### Computed band gap, volume per atom and density of crystals that contain cadmium

For 11 crystals that contain cadmium, the band gap, volume per atom and density given below were computed with Quantum ESPRESSO at the PBE level.

```
crystal,structure,band gap (eV),volume per atom (Å³),density (g/cm³)
MgZnCd2Te4,I-4,1.1,34.05,5.0
MgCd2SnO4,Pmm2,0.9,16.30,5.5
MgZn3CdTe5,R3m,0.8,31.79,5.1
CdCo2O4,spinel,0.7,10.73,6.5
Cd2SnS3,P2_1/m,0.2,22.15,5.5
CdHg4Te5,I-4m2,0.0,36.94,7.0
Zn11Cd,Pmm2,0.0,15.50,7.4
Cd5Se2S3,R-3m,0.0,21.96,6.2
CdO,zinc blende,0.0,17.05,6.3
Cd3SiO,Pm-3m,0.0,19.57,6.5
In3Cd2Ag3,P-6m2,0.0,21.73,8.5
```

The highest density in the table, 8.5 g/cm³, belongs to In3Cd2Ag3, and the lowest, 5.0 g/cm³, to MgZnCd2Te4. Crystals with a higher density tend to have a smaller band gap. One departure from the trend concerns CdCo2O4 and Cd5Se2S3: the density of CdCo2O4 is higher (6.5 g/cm³ versus 6.2 g/cm³), yet its band gap (0.7 eV) is larger than that of Cd5Se2S3 (0.0 eV). The 3 crystals that contain magnesium have a mean density of 5.2 g/cm³, compared with 6.7 g/cm³ for the remaining entries.

With PBE, calculated band gaps typically fall below those obtained experimentally.